The table lists the maximum atomic spin moment and Fermi velocity of 10 crystals that contain tellurium, all calculated with PBE in FLEUR. Structural relaxation preceded these calculations and was done with PBEsol.

```
crystal  structure  max. spin moment of an atom (μB)  mean Fermi velocity (×10⁵ m/s)
Eu2TeS      P4/mmm                               6.8                             1.4
Fe2TeSe      P-6m2                               1.7                             2.8
RbNdTe2       R-3m                               3.2                             0.8
Ce2TeS      P4/mmm                               0.8                             1.0
CrCdTeS       P3m1                               3.1                             3.5
Mn2TeO        R-3m                               3.8                             2.4
KNdTe2        R-3m                               3.2                             0.9
CrTe     NiAs type                               3.2                             3.6
MnPdTe2      P-3m1                               3.6                             5.5
Mn2TeSe      P-6m2                               3.8                             3.3
```

Whether the maximum atomic spin moment is high or low tells little about the Fermi velocity of these crystals. No crystal in the table exceeds Eu2TeS in maximum atomic spin moment (6.8 μB), and none falls below Ce2TeS (0.8 μB).